### Table of density, net spin moment per atom and mean nearest-neighbour distance for crystals of three elements

The table lists the density, net spin moment per atom and mean nearest-neighbour distance of 8 crystals of three elements, calculated with PBE in VASP.

```
crystal            density (g/cm³)  net moment per atom (μB)  mean nearest-neighbour distance (Å)
Cr3SnN (Pm-3m)               7.734                      0.00                                2.142
Co2Cu2Pt (R3m)              11.602                      0.70                                2.558
CrPtO2 (R-3m)               10.096                      0.74                                1.994
Co2NiPt3 (P-3m1)            15.522                      0.94                                2.578
Cr3Fe3Pb2 (P-6m2)            9.964                      0.94                                2.468
ErCo4Si (P-6m2)              8.743                      1.15                                2.455
Mn5CuSe6 (R-3)               6.013                      1.75                                2.646
GdY2Fe9 (R3m)                7.620                      2.02                                2.583
```

The net spin moment per atom and the mean nearest-neighbour distance tend to rise together. Compare ErCo4Si with Co2Cu2Pt: the net spin moment per atom is 1.15 μB and 0.70 μB respectively, so ErCo4Si has the larger net spin moment per atom, yet its mean nearest-neighbour distance is smaller (2.455 Å against 2.558 Å). Crystals that contain chromium (3 of them) have an average net spin moment per atom of 0.56 μB, and the others one of 1.31 μB. At 2.02 μB, the net spin moment per atom of GdY2Fe9 is the largest in the table. That of Cr3SnN, 0.00 μB, is the smallest.